We compute the density and volume per atom of 17 crystals of space group Pmmm with r2SCAN, using the unnamed code, and collect the results in the table. The column for mean atomic mass follows directly from each formula and involves no calculation of the crystal.

| crystal | density (g/cm³) | volume per atom (Å³) | mean atomic mass (u) |
|---|---|---|---|
| Ti4CN3 | 5.292 | 9.6 | 31 |
| CoNi3Si8 | 4.989 | 12.8 | 38 |
| Ti4Al3Ga | 4.468 | 15.9 | 43 |
| ZrVSi2 | 5.344 | 15.4 | 50 |
| Ba2YCu3O7 | 6.439 | 13.2 | 51 |
| TiAl2NiCu4 | 6.783 | 12.7 | 52 |
| HfTi2VSi4 | 6.149 | 14.8 | 55 |
| Ca3GeSe4 | 4.161 | 25.4 | 64 |
| Ti3TaMn4 | 8.498 | 13.3 | 68 |
| Fe3Ni8Au | 10.070 | 11.5 | 70 |
| HfTa3O8 | 9.818 | 12.0 | 71 |
| Hf3VN4 | 11.930 | 11.2 | 80 |
| ZrHf3N4 | 12.103 | 11.7 | 85 |
| NiCu2Pd3Sn2 | 10.410 | 14.8 | 93 |
| HfTa3Si4 | 10.832 | 16.0 | 104 |
| AlIrWMo | 13.973 | 14.8 | 125 |
| Ta3AgPtW3 | 17.470 | 16.6 | 175 |

Sorting by the volume per atom leaves the mean atomic mass without any clear pattern. The volume per atom barely separates Ti4Al3Ga (15.9 Å³) from HfTa3Si4 (16.0 Å³), yet their mean atomic mass differs clearly, at 43 u and 104 u.

The table places Ca3GeSe4 at the top in volume per atom, with 25.4 Å³, and Ti4CN3 at the bottom, with 9.6 Å³. Averaged over the 3 crystals that contain nitrogen, the volume per atom comes to 10.8 Å³, against 14.9 Å³ for the rest.